**Results for crystals that contain oxygen: minimum direct gap and effective electron mass**

For 9 crystals that contain oxygen, the minimum direct gap and effective electron mass were calculated with WC using FLEUR and are given below. All structures had been relaxed with PBE prior to these calculations. The mean atomic mass is not a calculated result but follows from the chemical formula.

| crystal | structure | mean atomic mass (u) | minimum direct gap (eV) | electron mass (mₑ) |
|---|---|---|---|---|
| Sc3AlO6 | R3 | 26 | 4.38 | 2.4 |
| La2BeSnO6 | R-3 | 50 | 3.77 | 0.7 |
| SiPbO3 | cubic perovskite | 57 | 3.15 | 0.3 |
| TiGeO3 | cubic perovskite | 34 | 2.09 | 0.3 |
| AlGaCu2O4 | P-3m1 | 36 | 1.90 | 0.5 |
| Na2HgO2 | I4/mmm | 56 | 1.81 | 0.5 |
| AlIn3O6 | R3 | 47 | 1.58 | 0.2 |
| K8SeO3 | Pm-3m | 37 | 1.38 | 0.4 |
| LiInO2 | P-6m2 | 38 | 0.74 | 0.1 |

The largest effective electron mass belongs to Sc3AlO6 (2.4 mₑ), the smallest to LiInO2 (0.1 mₑ). Crystals with a larger effective electron mass tend to have a larger minimum direct gap as well.

Compared with SiPbO3, Na2HgO2 has a larger effective electron mass, 0.5 mₑ against 0.3 mₑ, and nevertheless a smaller minimum direct gap, 1.81 eV against 3.15 eV. For the 3 crystals that contain aluminium, the effective electron mass averages 1.0 mₑ, compared with 0.4 mₑ for the rest.